## Crystals that contain nickel: formation energy and Fermi velocity

All values in the table below are results of calculations with PBEsol in Quantum ESPRESSO 7.5. They give the formation energy and Fermi velocity of 13 crystals that contain nickel.

| crystal | structure | formation energy (eV/atom) | mean Fermi velocity (×10⁵ m/s) |
|---|---|---|---|
| Fe2CoNi | Pmmm | 0.0054 | 3.1 |
| FeCo2Ni | I-4m2 | −0.0185 | 3.2 |
| Ni3Au | Cu3Au type | 0.0894 | 2.2 |
| Fe2CoNi | P2/m | 0.0311 | 2.8 |
| Al2Ni | Immm | −0.3843 | 7.5 |
| MnNiPt | P3m1 | 0.0013 | 3.1 |
| CoNi2Pd | P-6m2 | 0.0657 | 2.8 |
| MnInNiAu | F-43m | −0.0163 | 5.9 |
| Ni2Pd | P-3m1 | 0.0782 | 2.6 |
| MnNi2Si | Heusler | −0.3845 | 3.9 |
| CoNiRu2 | R-3m | 0.1834 | 3.5 |
| TaInNi2 | Heusler | −0.2000 | 3.6 |
| CdNiTeSe | R3m | −0.0777 | 3.8 |

Of all crystals listed, Al2Ni has the highest Fermi velocity (7.5 ×10⁵ m/s) and Ni3Au the lowest (2.2 ×10⁵ m/s). A higher Fermi velocity goes, as a rule, with a lower formation energy. A counterexample is provided by CoNiRu2 and Fe2CoNi (P2/m). The Fermi velocity is 3.5 ×10⁵ m/s for CoNiRu2 and 2.8 ×10⁵ m/s for Fe2CoNi (P2/m), so that of CoNiRu2 is higher. The formation energy is 0.1834 eV/atom for CoNiRu2 and 0.0311 eV/atom for Fe2CoNi (P2/m), so that of CoNiRu2 is higher.